## Computed defect formation energy and gap between filled and empty levels, point defects in crystals that contain tellurium

For 9 point defects in crystals that contain tellurium, the defect formation energy and gap between filled and empty levels below were calculated with r2SCAN in GPAW 26.7.0.

| crystal | crystal structure | defect | defect formation energy (eV) | gap between filled and empty levels (eV) |
|---|---|---|---|---|
| Ge4Te3Se | Pm | Se-on-Te antisite (site 1 of 2), cell of 32 atoms | −0.237 | 0.550 |
| Cd4Te2SeS | R3m | S-on-Se antisite, cell of 32 atoms | −0.005 | 0.462 |
| CdCu2SnTe4 | I-42m | Cu vacancy, cell of 31 atoms | 0.440 | 0.000 |
| Ga2Te5 | I4/m | H interstitial, cell of 29 atoms | 1.306 | 0.000 |
| Sn4PbTe5 | I4/mmm | Sn vacancy (site 2 of 2), cell of 29 atoms | 1.032 | 0.000 |
| ReTeS | F-43m | Re-on-S antisite, cell of 24 atoms | 5.196 | 0.000 |
| Cd2PbTe2Se | Cm | Cd vacancy (site 4 of 4), cell of 35 atoms | 2.423 | 0.000 |
| Sn2Pb3Te4Se | R3m | Pb vacancy (site 2 of 3), cell of 29 atoms | 1.522 | 0.000 |
| GeSn2Te2Se | P3m1 | Sn vacancy (next to 6 Te), cell of 23 atoms | 0.661 | 0.000 |

At 5.196 eV, the defect formation energy of the Re-on-S antisite in ReTeS is the highest. At −0.237 eV, that of the Se-on-Te antisite in Ge4Te3Se is the lowest. Where the defect formation energy is higher, the gap between filled and empty levels tends to be smaller.